Calculated density, elastic constant C33 and Debye temperature of crystals that contain arsenic

The table reports density, elastic constant C33 and Debye temperature for 17 crystals that contain arsenic. These values were not measured but calculated, with SevenNet-0 in SevenNet.

```
crystal              density (g/cm³)  C33 (GPa)  elastic Debye temperature (K)
ZrHfAsC (P4/mmm)               9.032        346                          396.8
Al3AsN2 (P3m1)                 3.764        294                          468.1
Ca2MgAsN (P4/mmm)              3.283        154                          428.5
LuAsS4 (I4_1/amd)              4.255        141                          221.0
PbAs2O6 (P-31m)                6.299        125                          389.8
Ce2AsO2 (I4/mmm)               6.823        116                          267.8
Al3GaCd4As4S4 (R3m)            4.361        110                          236.2
In3AsO6 (R3)                   6.423        108                          274.9
Ga5InAs6 (R3)                  5.113        103                          249.5
Al3SbAs2 (P3m1)                3.821        103                          284.9
In2BAs3 (P3m1)                 5.422         99                          199.0
AlGa4SbAs4 (R3m)               4.864         93                          245.8
AlIn2As3 (P3m1)                4.837         80                          229.9
ZnGeAs2 (I-42d)                5.075         74                          215.8
CdGeAs2 (I-42d)                5.263         59                          171.4
MgGeAs2 (I-42d)                4.013         57                          217.8
SrMnNiAs2 (I-4m2)              6.083         57                          239.8
```

A broad positive relation between elastic constant C33 and Debye temperature is seen: the crystals with a higher elastic constant C33 mostly show a higher Debye temperature. One deviation is seen for LuAsS4 compared with Al3SbAs2: the elastic constant C33 is higher for LuAsS4 (141 GPa) than for Al3SbAs2 (103 GPa), whereas the Debye temperature of LuAsS4 (221.0 K) is lower than that of Al3SbAs2 (284.9 K). The highest Debye temperature in the table is found for Al3AsN2 (468.1 K), and the lowest Debye temperature for CdGeAs2 (171.4 K). A mean Debye temperature of 201.7 K is obtained for the 3 crystals that contain germanium, and one of 295.1 K for the rest.